## Crystals that contain lutetium: mean nearest-neighbour distance, band gap and formation energy

The following table holds calculated mean nearest-neighbour distance, band gap and formation energy for 12 crystals that contain lutetium. We run all calculations with PBE in VASP.

```
crystal,structure,mean nearest-neighbour distance (Å),band gap (eV),formation energy (eV/atom)
LuTaO4,Pc,1.968,3.62,-3.2747
Lu2Y2SO5,C2,2.238,3.54,-3.1998
LaLuTi2O6,P4/mmm,2.099,0.00,-3.0305
LuAlO3,P-3m1,2.079,2.95,-2.9533
NaLuZr2O6,Fm-3m,2.227,2.20,-2.8428
Lu2YBi3O9,P31m,2.303,2.11,-2.3378
LuNbN2F2,P-4m2,2.066,1.84,-2.1869
Lu3ZrSe4,Pm-3m,2.804,0.00,-1.3823
CsLuTeSe,Pmm2,2.965,1.55,-1.2581
LuYSn6,P4/mmm,3.313,0.00,-0.3812
LuPb2,I4/mmm,3.315,0.00,-0.1255
LuMn2,cubic Laves,2.660,0.00,0.0166
```

In most cases, a larger mean nearest-neighbour distance goes together with a higher formation energy. One departure is seen for Lu2Y2SO5, whose mean nearest-neighbour distance of 2.238 Å is larger than the 2.066 Å of LuNbN2F2, while its formation energy of -3.1998 eV/atom is lower than the -2.1869 eV/atom of LuNbN2F2. A further case is CsLuTeSe, which has a larger mean nearest-neighbour distance than LuMn2 (2.965 Å and 2.660 Å) but a formation energy that is lower than the one for LuMn2 (-1.2581 eV/atom versus 0.0166 eV/atom). The mean nearest-neighbour distance ranges from 1.968 Å for LuTaO4 to 3.315 Å for LuPb2.